## Crystals that contain copper and their calculated reflectance at 589 nm and band gap

Listed below are the reflectance at 589 nm and band gap of 8 crystals that contain copper. The numbers come from calculations with r2SCAN as the method and VASP as the code.

| crystal | reflectance at 589 nm (%) | band gap (eV) |
|---|---|---|
| Cu4TeSe5 (I4/m) | 60.65 | 0.000 |
| GaCuSe2 (I-42d) | 34.83 | 0.560 |
| ZnCu2SiSe4 (I-42m) | 28.46 | 0.806 |
| YCuS2 (P-4m2) | 27.05 | 1.613 |
| Zn2Cu4SiGeSe8 (Amm2) | 26.85 | 0.279 |
| Cu2GeS3 (Cm) | 26.54 | 0.000 |
| Zn2Cu4GeSnSe8 (Amm2) | 24.76 | 0.000 |
| AlCuS2 (P6_3/mmc) | 23.34 | 1.753 |

Between the band gap and the reflectance at 589 nm, no consistent trend can be seen here. Whether each of these crystals can actually be made is not something these calculations answer. Some of them exist only on paper.